Calculated formation energy, lattice parameter a and band gap of crystals of space group P-4m2 that contain phosphorus

For 6 crystals of space group P-4m2 that contain phosphorus, the formation energy, lattice parameter a and band gap were calculated with rSCAN using VASP. The results are tabulated below.

```
crystal  formation energy (eV/atom)   a (Å)  band gap (eV)
In2AsP                       −0.370  4.2471          0.500
AlBP2                        −0.349  3.4832          0.946
GaBP2                        −0.271  3.4845          0.684
CdSnP2                       −0.146  4.1141          0.299
InBP2                        −0.017  3.5780          0.468
CdPbP2                        0.030  4.2431          0.000
```

- The lattice parameter a was largest for In2AsP, with 4.2471 Å, and smallest for AlBP2, with 3.4832 Å.
- The lattice parameter a mostly fell as the band gap rose across the table.
- In2AsP and CdSnP2 went against this tendency. In2AsP had the larger band gap (0.500 eV against 0.299 eV), yet its lattice parameter a (4.2471 Å) was larger than that of CdSnP2 (4.1141 Å).
- The series AlBP2 3.4832 Å, GaBP2 3.4845 Å, InBP2 3.5780 Å differed in one element only, taken down a group, and the lattice parameter a grew at each step.